The table below lists the density of states near the Fermi level and density of 7 crystals that contain lead, all calculated with PBEsol in GPAW.

\begin{tabular}{lrr}
\hline
crystal & DOS within 0.2 eV of the Fermi level (states/eV per atom) & density (g/cm³) \\
\hline
CaLiPb (P-6m2) & 0.4 & 5.60 \\
Si2Ge4SnPb (Fmm2) & 0.0 & 5.49 \\
Co2Sn3Pb (Fmm2) & 0.5 & 10.31 \\
Li2CdSnPb2 (R3m) & 0.3 & 7.78 \\
CoNi3SiPb3 (Pm) & 0.5 & 11.02 \\
Ge5Pb3 (Cm) & 0.4 & 7.48 \\
InAgPb2 (P-6m2) & 0.4 & 9.74 \\
\hline
\end{tabular}

Of the crystals in the table, CoNi3SiPb3 had the highest density (11.02 g/cm³) and Si2Ge4SnPb the lowest density (5.49 g/cm³). The table showed a tendency for the density to be higher in crystals whose density of states near the Fermi level was higher. CaLiPb and Li2CdSnPb2 were one exception. Although CaLiPb had the higher density of states near the Fermi level (0.4 states/eV per atom, against 0.3 states/eV per atom for Li2CdSnPb2), its density of 5.60 g/cm³ was lower than the 7.78 g/cm³ of Li2CdSnPb2.